## Computed defect formation energy and gap between filled and empty levels for a set of point defects in crystals that contain nitrogen

In this example, 8 point defects in crystals that contain nitrogen are compared. Their defect formation energy and gap between filled and empty levels were calculated with PBEsol, using Quantum ESPRESSO.

```json
[
  {"crystal": "Zn2SiGeN4", "crystal structure": "Pc", "defect": "Si-on-Ge antisite, cell of 32 atoms", "defect formation energy (eV)": -2.3, "gap between filled and empty levels (eV)": 2.79},
  {"crystal": "In3AsPN", "crystal structure": "Imm2", "defect": "N vacancy, cell of 29 atoms", "defect formation energy (eV)": 0.5, "gap between filled and empty levels (eV)": 0.00},
  {"crystal": "AlGaPN", "crystal structure": "P3m1", "defect": "Ga-on-N antisite, cell of 36 atoms", "defect formation energy (eV)": 2.9, "gap between filled and empty levels (eV)": 0.00},
  {"crystal": "Al3Ga2InN6", "crystal structure": "Cm", "defect": "Al vacancy (site 2 of 3), cell of 35 atoms", "defect formation energy (eV)": 9.3, "gap between filled and empty levels (eV)": 0.03},
  {"crystal": "YSc2InN4", "crystal structure": "R3m", "defect": "Y vacancy, cell of 31 atoms", "defect formation energy (eV)": 8.4, "gap between filled and empty levels (eV)": 0.00},
  {"crystal": "Ga2AsN", "crystal structure": "P-4m2", "defect": "N vacancy, cell of 31 atoms", "defect formation energy (eV)": 1.1, "gap between filled and empty levels (eV)": 0.00},
  {"crystal": "AlGa2N3", "crystal structure": "I-4m2", "defect": "Ga vacancy, cell of 29 atoms", "defect formation energy (eV)": 7.6, "gap between filled and empty levels (eV)": 0.50},
  {"crystal": "Sc2Al2InN5", "crystal structure": "R-3m", "defect": "In vacancy, cell of 39 atoms", "defect formation energy (eV)": 4.3, "gap between filled and empty levels (eV)": 0.00}
]
```

If the defect formation energy and the gap between filled and empty levels of the crystals are compared, no clear pattern is found. A mean defect formation energy of 6.0 eV is found for the 4 crystals that contain aluminium, and one of 1.9 eV for all the others.